The 8 crystals of four elements considered here were each calculated with PET-OMat-S, using UPET 0.3.1, and their bulk modulus and estimated Vickers hardness are collected in the table.

| crystal | bulk modulus (GPa) | estimated Vickers hardness (GPa) |
|---|---|---|
| Ga5BSb5As (Pmm2) | 52 | 3.68 |
| Ga2In3As3P2 (R3m) | 55 | 4.48 |
| In4Sb2AsP (Pm) | 44 | 3.51 |
| Al2Ga2PN3 (Cm) | 131 | 11.40 |
| GaIn4As3P2 (Imm2) | 54 | 4.55 |
| AlInSbAs (Pmm2) | 49 | 3.96 |
| AlIn6Sb4P3 (R3m) | 44 | 3.33 |
| Al3Ga3Sb4As2 (Cm) | 50 | 4.58 |

- Crystals that contain antimony, 5 in number, show a mean bulk modulus of 48 GPa, while the others show 80 GPa.
- Crystals with a higher estimated Vickers hardness tend to have a higher bulk modulus as well, although the trend is not without exceptions.
- Al3Ga3Sb4As2 and Ga2In3As3P2 go against this tendency. Al3Ga3Sb4As2 has the higher estimated Vickers hardness of the two (4.58 GPa against 4.48 GPa). Yet its bulk modulus is lower: 50 GPa against 55 GPa.

These calculations do not indicate whether each crystal can be produced. Some of the crystals considered exist only on paper.